**Table of mean nearest-neighbour distance and surface energy for films with (001) faces that contain tungsten**

Below are the mean nearest-neighbour distance and surface energy of 17 films with (001) faces that contain tungsten. All values were calculated with EAM, using LAMMPS.

| crystal | crystal structure | film | mean nearest-neighbour distance (Å) | surface energy (J/m²) |
|---|---|---|---|---|
| W2Mo3(001) | C2/m | 8.1 Å | 2.655 | 2.99 |
| W5Mo2(001) | C2/m | 5.3 Å | 2.669 | 2.72 |
| W3Mo4(001) | C2/m | 5.2 Å | 2.671 | 2.57 |
| ReW2(001) | Fmmm | 19.9 Å | 2.678 | 2.50 |
| TiW4(001) | C2/m | 8.2 Å | 2.682 | 2.92 |
| W2Mo5(001) | C2/m | 15.5 Å | 2.687 | 2.83 |
| TiW2(001) | C2/m | 9.0 Å | 2.692 | 1.99 |
| WMo6(001) | C2/m | 15.7 Å | 2.694 | 2.59 |
| W(001) | bcc | 14.3 Å | 2.703 | 2.72 |
| TaW2Mo(001) | C2/c | 4.5 Å | 2.703 | 2.32 |
| WMo(001) | Imma | 8.9 Å | 2.710 | 2.40 |
| WMo2(001) | Cmcm | 11.1 Å | 2.714 | 2.32 |
| W3Mo2(001) | C2/m | 14.9 Å | 2.721 | 2.54 |
| W2Mo(001) | Fmmm | 13.5 Å | 2.724 | 2.68 |
| TaW6(001) | C2/m | 21.1 Å | 2.730 | 3.02 |
| TaW2(001) | Fmmm | 20.3 Å | 2.755 | 2.52 |
| AgW2(001) | Fmmm | 6.9 Å | 2.770 | 3.08 |

The mean nearest-neighbour distance ranges from 2.655 Å for W2Mo3(001) to 2.770 Å for AgW2(001). Sorting by the mean nearest-neighbour distance does not give any clear pattern in the surface energy. For TiW2(001), the mean nearest-neighbour distance is 2.692 Å and the surface energy is 1.99 J/m². For WMo6(001), these are 2.694 Å and 2.59 J/m². The mean nearest-neighbour distance is nearly the same, the surface energy clearly is not.